### Data for films with (001) faces that contain chlorine: calculated ionisation energy, mean nearest-neighbour distance and band gap

We calculated the ionisation energy, mean nearest-neighbour distance and band gap of 13 films with (001) faces that contain chlorine with PBEsol. The calculations were run in GPAW, and the results are collected in the table below.

| crystal | crystal structure | film | ionisation energy (eV) | mean nearest-neighbour distance (Å) | band gap (eV) |
|---|---|---|---|---|---|
| SiGe2Cl(001) | – | 10 Å, H-capped, Cl at the surface | 5.8 | 2.26 | 0.67 |
| LiCl(001) | rock salt | 7.6 Å | 7.0 | 2.49 | 5.81 |
| Na3Li2Cl5(001) | – | 14 Å, Li at the surface | 7.2 | 2.61 | 4.89 |
| AgCl(001) | rock salt | 16.3 Å | 5.4 | 2.71 | 0.81 |
| NaAgCl2(001) | – | 11 Å, Na at the surface | 4.6 | 2.72 | 1.65 |
| NaCl(001) | rock salt | 8.4 Å | 6.7 | 2.77 | 5.05 |
| KNaCl2(001) | – | 12 Å, Na at the surface | 6.8 | 2.88 | 4.62 |
| KTlCl2(001) | – | 12 Å, Tl at the surface | 5.3 | 3.04 | 2.98 |
| BaCl2(001) | Pnma | 18.7 Å | 6.6 | 3.05 | 5.00 |
| KCl(001) | – | 12 Å, K at the surface | 6.3 | 3.10 | 5.04 |
| RbCl(001) | rock salt | 9.8 Å | 6.0 | 3.25 | 4.81 |
| CsRbCl2(001) | – | 14 Å, Rb at the surface | 6.0 | 3.30 | 4.63 |
| CsCl(001) | – | 14 Å, Cs at the surface | 5.8 | 3.41 | 4.73 |

The ionisation energy and the band gap tend to go together here. Where the ionisation energy is higher, the band gap is mostly larger as well. Na3Li2Cl5(001) and NaCl(001) show an exception. The ionisation energy is higher for Na3Li2Cl5(001) (7.2 eV, against 6.7 eV for NaCl(001)), yet the band gap of Na3Li2Cl5(001) is smaller: 4.89 eV against 5.05 eV. Although the ionisation energy of AgCl(001) (5.4 eV) is close to that of KTlCl2(001) (5.3 eV), their band gaps are well apart, at 0.81 eV and 2.98 eV.